### Volume per atom and density in elemental crystals

This table holds volume per atom and density of 6 elemental crystals. Each value is an MS2 result from GPAW.

| crystal | structure | volume per atom (Å³) | density (g/cm³) |
|---|---|---|---|
| I | Fmmm | 40.35 | 5.2 |
| Sn | I4_1/amd | 26.47 | 7.4 |
| As | R-3m | 21.03 | 5.9 |
| Os | hcp | 13.72 | 23.0 |
| Ru | hcp | 13.33 | 12.6 |
| C | P6_3/mmc | 5.59 | 3.6 |

No clear link between volume per atom and density appears here. Density is the mean atomic mass divided by the volume per atom. With mass in u and volume in Å³, multiplying by 1.6605 gives g/cm³. Os has the highest density in the table, 23.0 g/cm³. C has the lowest, 3.6 g/cm³.